## Crystals with the Heusler structure: lattice parameter a, elastic constant C12 and elastic constant C11

GPAW 26.7.0 calculations with PBE gave the lattice parameter a, elastic constant C12 and elastic constant C11 of the 16 crystals with the Heusler structure in the table.

```
crystal  a (Å)  C12 (GPa)  C11 (GPa)
CdFeCo2   5.96        140      174.0
CuRh2Sn   6.23        153      220.9
Al2CoPt   5.98        142      239.3
TiTaRu2   6.26        196      308.8
TaV2W     6.25        165      313.4
LiPd2Sn   6.35        105      115.4
LiIn2Pt   6.61         76      101.3
AlNi2W    5.91        205      231.0
Al2CoCu   5.85        131      184.9
MgCd2Ag   6.84         61       50.8
LiGa2Ni   5.94         77      118.2
Li2AlTl   6.64         31       39.9
RbNaAu2   7.86         12       25.1
LiGa2Ag   6.44         56       56.1
RuWMo2    6.28        227      357.3
Li2LaIn   7.13         22       74.7
```

No crystal in the table exceeds RbNaAu2 in lattice parameter a (7.86 Å), and none falls below Al2CoCu (5.85 Å). In this table, a larger lattice parameter a usually comes with a lower elastic constant C12. Not every pair fits. Although the lattice parameter a of RuWMo2 is larger than that of Al2CoCu (6.28 Å, 5.85 Å), its elastic constant C12, 227 GPa, is higher than the 131 GPa of Al2CoCu. Averaged over the 3 crystals that contain cobalt, the lattice parameter a is 5.93 Å, against 6.52 Å for the rest.